## Defect formation energy and maximum shift of a host atom of point defects in crystals that contain germanium

Take 14 point defects in crystals that contain germanium. Their defect formation energy and maximum shift of a host atom, as listed below, were obtained from PET-OMAD-S calculations in UPET.

```
crystal	crystal structure	defect	defect formation energy (eV)	max. shift of a host atom (Å)
Si3Ge2SnC2	P3m1	Si-on-Ge antisite (3-fold site), cell of 32 atoms	-0.1	0.0
SrGe2	CdI2 type	Sr vacancy, cell of 26 atoms	0.7	0.1
W2Mo2Si7Ge	Pm	Ge-on-Mo antisite (site 2 of 2), cell of 24 atoms	4.8	0.1
W4Si7Ge	Amm2	Si vacancy (site 3 of 5), cell of 23 atoms	2.1	0.2
MoSiGe	I4mm	C interstitial, cell of 28 atoms	3.8	0.2
GeTe	R3m	Ge-on-Te antisite, −1.6% biaxial strain in the (0001) plane, cell of 32 atoms	1.2	0.2
Si5GeSn2	R3m	Si vacancy (next to 4 Sn), cell of 31 atoms	0.9	0.4
Si3Ge5	Pmm2	Ge vacancy (site 2 of 4), +0.75% biaxial strain in the (100) plane, cell of 31 atoms	2.4	0.5
SiGe2Pb	Cm	Ge vacancy (site 3 of 4), cell of 31 atoms	1.2	0.6
Ge7Pb	P3m1	Pb vacancy, cell of 31 atoms	0.3	0.8
Y5Ge3	P6_3/mcm	Y interstitial, cell of 33 atoms	4.6	0.9
CsGeBr3	R3m	Br interstitial, cell of 36 atoms	-0.2	1.6
Ge3Sn	Pmn2_1	Sn interstitial, cell of 33 atoms	2.0	1.8
Si2GeSn	P-4m2	Sn interstitial, +2% biaxial strain in the (001) plane, cell of 33 atoms	2.5	2.6
```

Now compare the defect formation energy with the maximum shift of a host atom. In this table there is no clear relation between them. In the table, the Ge-on-Mo antisite in W2Mo2Si7Ge has the highest defect formation energy. That value is 4.8 eV. At the other end sits the Br interstitial in CsGeBr3, with -0.2 eV. These are neutral defects. Their energies count atoms as exchanged with the pure elements.